Overview of density and volume per atom in crystals that contain gold

Below are the density and volume per atom of 10 crystals that contain gold. All values come from PET-MAD-S 1.6 calculations run in UPET.

```
crystal          structure  density (g/cm³)  volume per atom (Å³)
Cs2AuAsI6           P4/mmm              5.4                 39.80
In2CuAuS4              I-4              5.7                 22.61
LiGaAu        half-Heusler              8.2                 18.49
LiAuSb        half-Heusler              8.4                 21.56
LiCdAuSn             F-43m              9.5                 19.02
Ga3Au2Ir2Sn3            Pm             11.4                 19.60
InCuAgAu              Pmm2             11.7                 17.14
Cu2AgAu               P3m1             12.1                 14.80
ZnAu                P4/nmm             13.3                 16.34
Ag2Au3Sn              C2/m             13.7                 18.69
```

Ag2Au3Sn shows the highest density in the table (13.7 g/cm³). The lowest density belongs to Cs2AuAsI6 (5.4 g/cm³). The density mostly decreases as the volume per atom increases, with some exceptions.

Compare Ga3Au2Ir2Sn3 and LiGaAu: the volume per atom is 19.60 Å³ for Ga3Au2Ir2Sn3 and 18.49 Å³ for LiGaAu, so Ga3Au2Ir2Sn3 has the larger volume per atom. Its density is nevertheless higher, at 11.4 g/cm³ against 8.2 g/cm³. Although the atoms of Ga3Au2Ir2Sn3 take up more room than those of LiGaAu, they are heavier on average, at 134.37 u against 91.21 u. This is why Ga3Au2Ir2Sn3 has the higher density. The comparison of Ag2Au3Sn with InCuAgAu gives another exception. Although Ag2Au3Sn has a larger volume per atom (18.69 Å³ versus 17.14 Å³), its density is higher: 13.7 g/cm³ against 11.7 g/cm³ for InCuAgAu. Ag2Au3Sn has the larger volume per atom of the two and is still denser than InCuAgAu. Its atoms are heavier on average (154.23 u against 120.80 u), and this accounts for the difference. With volume per atom values of 18.49 Å³ and 18.69 Å³, LiGaAu and Ag2Au3Sn are close in volume per atom. Their density values, 8.2 g/cm³ and 13.7 g/cm³, are not. The 3 crystals that contain silver have a mean density of 12.5 g/cm³, against 8.8 g/cm³ for the others.